Calculated density of states near the Fermi level and surface energy (method PBE, code FLEUR MaX-R8.1) are tabulated for 19 films with (10-10) faces.

| crystal | crystal structure | film | DOS within 0.2 eV of the Fermi level (states/eV per atom) | surface energy (J/m²) |
|---|---|---|---|---|
| Ti(10-10) | hcp | 10.2 Å | 1.68 | 2.050 |
| CuPt(10-10) | R-3m | 4.7 Å | 0.91 | 1.765 |
| TiCuSb(10-10) | P6_3/mmc | 7.8 Å | 0.89 | 0.728 |
| NiS(10-10) | NiAs type | 14.9 Å | 0.73 | 0.450 |
| NiAs(10-10) | NiAs type | 9.5 Å | 0.69 | 0.790 |
| PdBi(10-10) | NiAs type | 11.2 Å | 0.69 | 0.635 |
| Nb2C(10-10) | CdI2 type | 21.7 Å | 0.58 | 3.043 |
| AlCo2Si2(10-10) | P-3m1 | 10.2 Å | 0.51 | 2.200 |
| TiWN2(10-10) | P-3m1 | 4.9 Å | 0.51 | 1.862 |
| NbN(10-10) | NiAs type | 10.3 Å | 0.50 | 2.213 |
| In3Ag2(10-10) | P-3m1 | 12.4 Å | 0.48 | 0.555 |
| Al2In(10-10) | CdI2 type | 15.9 Å | 0.45 | 0.228 |
| PdTe2(10-10) | CdI2 type | 17.6 Å | 0.44 | 0.391 |
| Zr2TiN3(10-10) | P-3m1 | 11.0 Å | 0.39 | 2.468 |
| Cu3Sn(10-10) | P6_3/mmc | 9.7 Å | 0.38 | 0.803 |
| NaHg2(10-10) | P6/mmm | 13.4 Å | 0.38 | 0.366 |
| ZrN(10-10) | NiAs type | 13.8 Å | 0.38 | 2.050 |
| HfN(10-10) | NiAs type | 13.6 Å | 0.34 | 2.026 |
| Al3Cu2(10-10) | P-3m1 | 14.4 Å | 0.33 | 1.378 |

Ti(10-10) has the highest density of states near the Fermi level in the table (1.68 states/eV per atom), and Al3Cu2(10-10) has the lowest density of states near the Fermi level (0.33 states/eV per atom). No systematic dependence of the density of states near the Fermi level on the surface energy is apparent.